Using revPBE+D3(BJ) in CP2K 2026.2, we obtained the density of states near the Fermi level, mean nearest-neighbour distance, Fermi velocity and density of 6 elemental crystals. The table shows them.

```json
[
  {"crystal": "Ag", "structure": "fcc", "DOS within 0.2 eV of the Fermi level (states/eV per atom)": 0.3, "mean nearest-neighbour distance (Å)": 2.86, "mean Fermi velocity (×10⁵ m/s)": 14.5, "density (g/cm³)": 10.787},
  {"crystal": "Ag", "structure": "hcp", "DOS within 0.2 eV of the Fermi level (states/eV per atom)": 0.3, "mean nearest-neighbour distance (Å)": 2.87, "mean Fermi velocity (×10⁵ m/s)": 13.2, "density (g/cm³)": 10.746},
  {"crystal": "Au", "structure": "fcc", "DOS within 0.2 eV of the Fermi level (states/eV per atom)": 0.3, "mean nearest-neighbour distance (Å)": 2.88, "mean Fermi velocity (×10⁵ m/s)": 13.4, "density (g/cm³)": 19.349},
  {"crystal": "In", "structure": "hcp", "DOS within 0.2 eV of the Fermi level (states/eV per atom)": 0.5, "mean nearest-neighbour distance (Å)": 3.30, "mean Fermi velocity (×10⁵ m/s)": 13.3, "density (g/cm³)": 7.293},
  {"crystal": "Sn", "structure": "fcc", "DOS within 0.2 eV of the Fermi level (states/eV per atom)": 0.5, "mean nearest-neighbour distance (Å)": 3.35, "mean Fermi velocity (×10⁵ m/s)": 15.6, "density (g/cm³)": 7.431},
  {"crystal": "La", "structure": "hcp", "DOS within 0.2 eV of the Fermi level (states/eV per atom)": 1.8, "mean nearest-neighbour distance (Å)": 3.72, "mean Fermi velocity (×10⁵ m/s)": 3.9, "density (g/cm³)": 6.312}
]
```

The mean nearest-neighbour distance largely follows the density of states near the Fermi level. Crystals with a higher density of states near the Fermi level mostly show a larger mean nearest-neighbour distance. La has the largest mean nearest-neighbour distance, 3.72 Å. Ag (fcc) has the smallest mean nearest-neighbour distance, 2.86 Å.